Electron affinity, band gap and ionisation energy of films that contain antimony

The table lists 11 films that contain antimony with their electron affinity, band gap and ionisation energy. All values were calculated with PW91 in SIESTA. Before these calculations, each crystal structure had been relaxed with PBEsol.

| crystal | crystal structure | film | electron affinity (eV) | band gap (eV) | ionisation energy (eV) |
|---|---|---|---|---|---|
| Li2NbSbO6(010) | Amm2 | 13.3 Å | 6.047 | 1.5 | 7.58 |
| GaIn2SbAs2(11-20) | P3m1 | 6.5 Å | 4.434 | 0.3 | 4.78 |
| ZnSnSbAs(11-20) | R3m | 4.3 Å | 4.143 | 0.7 | 4.86 |
| Si4SbN3O2(110) | – | 9 Å, Sb at the surface | 4.143 | 0.7 | 4.82 |
| Ga3SbAs2(100) | C2 | 18.5 Å | 3.943 | 0.7 | 4.63 |
| Al3Ga2Sb5(100) | C2 | 19.4 Å | 3.920 | 0.6 | 4.49 |
| GaIn4Sb5(100) | Imm2 | 9.1 Å | 3.677 | 0.8 | 4.47 |
| In2SbP(11-20) | P3m1 | 8.7 Å | 3.655 | 1.2 | 4.87 |
| In3SbAs2(100) | I-4m2 | 4.4 Å | 3.596 | 1.2 | 4.79 |
| K3SbS4(001) | I-43m | 7.7 Å | 3.261 | 2.3 | 5.57 |
| Rb3Sb(0001) | P6_3/mmc | 5.6 Å | 0.543 | 0.6 | 1.17 |

K3SbS4(001) has the largest band gap in the table, at 2.3 eV. GaIn2SbAs2(11-20) has the smallest band gap, at 0.3 eV. On the whole, a crystal with a higher ionisation energy also has a larger band gap. This is a tendency, not a law.

GaIn2SbAs2(11-20) is an exception. Its ionisation energy is higher than that of GaIn4Sb5(100) (4.78 eV against 4.47 eV). Yet its band gap is smaller: 0.3 eV against 0.8 eV. With 4.78 eV and 4.79 eV, GaIn2SbAs2(11-20) and In3SbAs2(100) are nearly level in ionisation energy. In band gap they differ clearly: 0.3 eV against 1.2 eV. Take the averages. The 4 crystals that contain gallium come to 0.6 eV in band gap, and the rest to 1.2 eV.